## Maximum atomic spin moment, formation energy and degree of spin polarisation near the Fermi level of crystals of three elements: calculated values

This table contains 13 crystals of three elements. Their maximum atomic spin moment, formation energy and degree of spin polarisation near the Fermi level were computed in VASP 6.6.1 with PBEsol. The mean atomic mass in the table is not a result of the calculations but follows from the formula.

```
crystal       structure  mean atomic mass (u)  max. spin moment of an atom (μB)  formation energy (eV/atom)  degree of spin polarisation (%)
NdPt2Si2         I4/mmm                 118.1                              3.00                      −1.042                            49.69
CoCuPt     half-Heusler                 105.9                              1.90                       0.523                            74.86
CeCoRu             Imma                 100.0                              0.78                      −0.240                            30.63
CoCu5Pt              Cm                  81.7                              1.55                       0.031                            53.56
Fe2Co3Pd3          R-3m                  76.0                              2.87                       0.102                            71.47
Al5NiW2          P4/mmm                  70.2                              0.10                      −0.137                            15.07
Fe3MoGe4             R3                  69.3                              1.32                      −0.132                            28.41
Mn2TeS             P3m1                  67.4                              4.28                      −0.073                            58.72
AlCoRh             P3m1                  62.9                              0.95                      −0.255                            35.91
Nb2VC          P6_3/mmc                  62.2                              1.19                      −0.172                             5.02
Al2CoNi              Pm                  42.9                              0.49                      −0.334                            13.47
ZrVH3              Cmcm                  29.0                              0.42                      −0.327                            14.10
VHO2               Cmcm                  21.0                              1.84                      −1.850                            98.90
```

For Mn2TeS a maximum atomic spin moment of 4.28 μB was obtained, the largest in the set, and for Al5NiW2 one of 0.10 μB, the smallest. Crystals with a higher degree of spin polarisation near the Fermi level tend to have a larger maximum atomic spin moment as well. An exception is found in Al5NiW2 and Nb2VC: the degree of spin polarisation near the Fermi level of Al5NiW2 is higher (15.07 % against 5.02 %), yet its maximum atomic spin moment is smaller (0.10 μB against 1.19 μB). A deviation of the same kind is observed for VHO2 relative to NdPt2Si2. The degree of spin polarisation near the Fermi level of VHO2 is higher, at 98.90 % against 49.69 %, but a smaller maximum atomic spin moment is obtained for it (1.84 μB against 3.00 μB). The mean maximum atomic spin moment is 0.51 μB for the 3 crystals that contain aluminium and 1.92 μB for all others.